Work function, density of states near the Fermi level and mean nearest-neighbour distance of films that contain hafnium

Values of work function, density of states near the Fermi level and mean nearest-neighbour distance for 15 films that contain hafnium. They were calculated in VASP with r2SCAN.

<table>
<tr><th>crystal</th><th>crystal structure</th><th>film</th><th>work function (eV)</th><th>DOS within 0.2 eV of the Fermi level (states/eV per atom)</th><th>mean nearest-neighbour distance (Å)</th></tr>
<tr><td>SrHf5(110)</td><td>P2/m</td><td>11.1 Å</td><td>2.87</td><td>1.197</td><td>2.96</td></tr>
<tr><td>ZrHfN2(010)</td><td>C2/m</td><td>7.9 Å</td><td>4.01</td><td>0.523</td><td>2.16</td></tr>
<tr><td>Hf2Ni3Si4(110)</td><td>Cmce</td><td>4.8 Å</td><td>4.43</td><td>0.472</td><td>2.34</td></tr>
<tr><td>HfMoN2(11-20)</td><td>P-6m2</td><td>7.3 Å</td><td>4.14</td><td>0.553</td><td>2.11</td></tr>
<tr><td>Hf3Si2(100)</td><td>P4/mbm</td><td>10.5 Å</td><td>3.84</td><td>0.750</td><td>2.60</td></tr>
<tr><td>HfNbC2(110)</td><td>P4/mmm</td><td>6.8 Å</td><td>3.33</td><td>0.246</td><td>2.22</td></tr>
<tr><td>HfTiN2(100)</td><td>C2/m</td><td>13.9 Å</td><td>3.50</td><td>0.428</td><td>2.09</td></tr>
<tr><td>HfCoNiSi2(100)</td><td>P4/nmm</td><td>3.7 Å</td><td>4.70</td><td>0.717</td><td>2.27</td></tr>
<tr><td>HfAlNi(10-10)</td><td>P-62m</td><td>17.7 Å</td><td>3.95</td><td>0.464</td><td>2.53</td></tr>
<tr><td>Hf2TiC3(10-10)</td><td>P-3m1</td><td>5.5 Å</td><td>3.77</td><td>0.429</td><td>2.07</td></tr>
<tr><td>HfGe2(001)</td><td>Cmcm</td><td>9.4 Å</td><td>4.32</td><td>0.319</td><td>2.63</td></tr>
<tr><td>HfTi4N5(010)</td><td>Immm</td><td>4.3 Å</td><td>2.64</td><td>0.611</td><td>2.08</td></tr>
<tr><td>HfRu(110)</td><td>CsCl type</td><td>13.6 Å</td><td>4.35</td><td>0.496</td><td>2.73</td></tr>
<tr><td>Hf4CN(010)</td><td>Cmmm</td><td>11.3 Å</td><td>3.50</td><td>0.643</td><td>2.22</td></tr>
<tr><td>HfTiSi3Ge(100)</td><td>C2</td><td>6.5 Å</td><td>4.17</td><td>0.516</td><td>2.54</td></tr>
</table>

SrHf5(110) has the highest density of states near the Fermi level in the table, 1.197 states/eV per atom. HfNbC2(110) has the lowest density of states near the Fermi level, 0.246 states/eV per atom. There is no clear link between density of states near the Fermi level and mean nearest-neighbour distance here.